Each of the 14 point defects in crystals that contain gallium below is given with its defect formation energy, outward shift of the neighbours and maximum shift of a host atom. These were calculated with PET-OMat-S in UPET.

```
crystal     crystal structure                                                                  defect  defect formation energy (eV)  mean outward shift of neighbours (Å)  max. shift of a host atom (Å)
AlGa4InN6                  Cm                              Ga vacancy (site 4 of 4), cell of 35 atoms                          6.99                                  0.21                            0.3
Al5GaN6                    R3                              Al vacancy (site 1 of 3), cell of 47 atoms                          9.40                                  0.18                            0.2
AlGaO3                     Cm                              Ga vacancy (6-fold site), cell of 29 atoms                          9.13                                  0.16                            0.3
GaInAsP                  P3m1              In-on-Ga antisite (next to 1 As and 3 P), cell of 32 atoms                          0.12                                  0.12                            0.2
Ga2InAs3                 P3m1                       As-on-Ga antisite (site 2 of 2), cell of 24 atoms                          1.61                                  0.09                            0.1
AlGa2As3                 Imm2                                     Ga-on-Al antisite, cell of 30 atoms                          0.29                                  0.01                            0.0
GaIn3AsP3                 R3m                                      P-on-Ga antisite, cell of 32 atoms                          1.96                                 -0.03                            0.2
GaP                      R-3m  P vacancy, +0.75% biaxial strain in the (0001) plane, cell of 27 atoms                          2.33                                 -0.06                            0.4
GaMo4S8                 F-43m                               S vacancy (3-fold site), cell of 25 atoms                          3.57                                 -0.09                            0.1
ScZrGa2Ge2               Amm2                                            Sc vacancy, cell of 35 atoms                          2.68                                 -0.09                            0.1
Al4GaP5                    Cm                               P vacancy (site 2 of 5), cell of 29 atoms                          3.67                                 -0.11                            0.1
Ga3SbAs2                 P3m1                              Ga vacancy (site 2 of 6), cell of 35 atoms                          2.83                                 -0.14                            0.3
Al2GaIn2P5               Imm2                                     Al-on-In antisite, cell of 30 atoms                         -0.75                                 -0.15                            0.2
YGaIn2O6                   R3                                      Ga-on-Y antisite, cell of 40 atoms                          4.92                                 -0.16                            0.2
```

At 0.21 Å, the outward shift of the neighbours of the Ga vacancy in AlGa4InN6 is the largest here. The outward shift of the neighbours of the Ga-on-Y antisite in YGaIn2O6, -0.16 Å, is the smallest. The outward shift of the neighbours does not follow the defect formation energy in any clear way.